### Computed density of states near the Fermi level, work function and surface energy across films with (101) faces

The table lists the density of states near the Fermi level, work function and surface energy of 7 films with (101) faces, calculated with LDA in VASP 6.6.1.

| crystal | crystal structure | film | DOS within 0.2 eV of the Fermi level (states/eV per atom) | work function (eV) | surface energy (J/m²) |
|---|---|---|---|---|---|
| Ta2Ni(101) | I4/mcm | 9.4 Å | 1.06 | 4.5 | 3.111 |
| Fe2B(101) | I4/mcm | 6.3 Å | 1.04 | 4.8 | 3.546 |
| Ta2Si(101) | I4/mcm | 5.8 Å | 0.84 | 4.2 | 2.919 |
| YTi2Ga4(101) | I4/mmm | 12.5 Å | 0.82 | 4.7 | 1.615 |
| CuO(101) | P4_2/mmc | 10.0 Å | 0.59 | 5.7 | 0.913 |
| Hf2Si(101) | I4/mcm | 14.0 Å | 0.59 | 3.7 | 2.476 |
| Na2Au(101) | I4/mcm | 6.5 Å | 0.32 | 2.9 | 0.483 |

In most pairs, the crystal with the higher surface energy also has the higher density of states near the Fermi level. The tendency fails for Fe2B(101) and Ta2Ni(101). Although Fe2B(101) has the higher surface energy, 3.546 J/m² against 3.111 J/m², its density of states near the Fermi level of 1.04 states/eV per atom is lower than the 1.06 states/eV per atom of Ta2Ni(101). The surface energy ranges from 0.483 J/m² for Na2Au(101) to 3.546 J/m² for Fe2B(101).